**Formation energy, density and volume per atom across crystals of space group C2/m**

For 7 crystals of space group C2/m, the formation energy, density and volume per atom were calculated with SevenNet-l3i5, using SevenNet 0.13.0. The results are collected in the table that follows. Mean atomic masses follow from the chemical formulas and are therefore not computed quantities.

```
crystal    mean atomic mass (u)  formation energy (eV/atom)  density (g/cm³)  volume per atom (Å³)
Mg5Zn2O7                     26                      −2.306             4.41                  9.80
NiCu2                        62                       0.000             9.10                 11.30
Sc2Si2O7                     23                      −3.163             3.29                 11.83
ZrHf2GeO8                    54                      −2.948             7.44                 12.07
NiPt2Ir2                    167                       0.082            19.20                 14.42
Au3Pt                       196                       0.031            18.78                 17.37
Cd4PbTe5                    129                      −0.319             7.17                 30.01
```

A higher density usually goes along with a higher formation energy, although the pattern is not strict. One departure from the rule concerns ZrHf2GeO8 and Mg5Zn2O7. Although ZrHf2GeO8 has the higher density (7.44 g/cm³, compared with 4.41 g/cm³), its formation energy of −2.948 eV/atom is lower than the −2.306 eV/atom of Mg5Zn2O7. Among these crystals, NiPt2Ir2 has the highest formation energy, at 0.082 eV/atom, and Sc2Si2O7 the lowest, at −3.163 eV/atom. The 3 crystals that contain oxygen have a mean formation energy of −2.806 eV/atom, the others one of −0.052 eV/atom.